The table lists the Debye temperature, shear modulus and volume per atom of 10 crystals of four elements, calculated with MACE-MPA-0 in MACE.

```
crystal      structure  elastic Debye temperature (K)  shear modulus (GPa)  volume per atom (Å³)
CsRbPb2Br6      Pmn2_1                         103.28                    5                 39.62
La8Se7SO4           P1                         250.97                   29                 24.40
Al2B2Sb3P         Fmm2                         289.21                   26                 21.24
BaSrSb2O6           Cm                         327.28                   36                 15.42
Ba2ScBiO6        Fm-3m                         438.85                   74                 15.29
Al3Pd2Pt2Ge         P1                         306.75                   54                 14.82
KScSn2O6          Amm2                         480.20                   60                 13.85
HfTa3NbC5           Cm                         348.09                   68                 11.99
Ti3Nb2C2N3        Imm2                         759.33                  159                 10.33
V3MnAl2B4           Cm                         820.38                  145                  9.95
```

Where the shear modulus is higher, the Debye temperature is mostly higher as well. One exception: La8Se7SO4 has a higher shear modulus than Al2B2Sb3P (29 GPa against 26 GPa), while its Debye temperature is lower (250.97 K against 289.21 K). The shear modulus ranges from 5 GPa for CsRbPb2Br6 to 159 GPa for Ti3Nb2C2N3.